For 8 palladium-doped crystals that contain oxygen, the distance to the site's neighbours, gap between filled and empty levels and change in volume per atom were calculated with Quantum ESPRESSO at the PBEsol level. The results are given in the table.

| crystal | crystal structure | defect | mean distance to neighbours (Å) | gap between filled and empty levels (eV) | change in volume (%) |
|---|---|---|---|---|---|
| TiO2 | Pbcn | Pd-doped, cell of 24 atoms | 1.99 | 1.2 | 0.6 |
| SrTiO3 | cubic perovskite | Pd-doped, cell of 40 atoms | 1.97 | 1.1 | 0.1 |
| MgO | rock salt | Pd-doped, cell of 54 atoms | 2.21 | 0.9 | 1.0 |
| HfTiO4 | P2_1/m | Pd-doped, cell of 24 atoms | 1.96 | 0.8 | 1.1 |
| Li2TaNbO6 | R3 | Pd-doped, cell of 40 atoms | 2.30 | 0.0 | 1.9 |
| LiTaO3 | R3c | Pd-doped, cell of 40 atoms | 2.32 | 0.0 | 1.9 |
| LiNbO3 | R3c | Pd-doped, cell of 40 atoms | 1.99 | 0.0 | −1.0 |
| Ti2GaCuO6 | R3 | Pd-doped, cell of 40 atoms | 2.18 | 0.0 | 1.4 |

The change in volume per atom and the distance to the site's neighbours are found to rise together in most cases. Not every pair fits. For Pd-doped HfTiO4 the change in volume per atom is 1.1 % and the distance to the site's neighbours is 1.96 Å. For Pd-doped LiNbO3 they are −1.0 % and 1.99 Å. The distance to the site's neighbours of Pd-doped HfTiO4 is smaller, although its change in volume per atom is larger.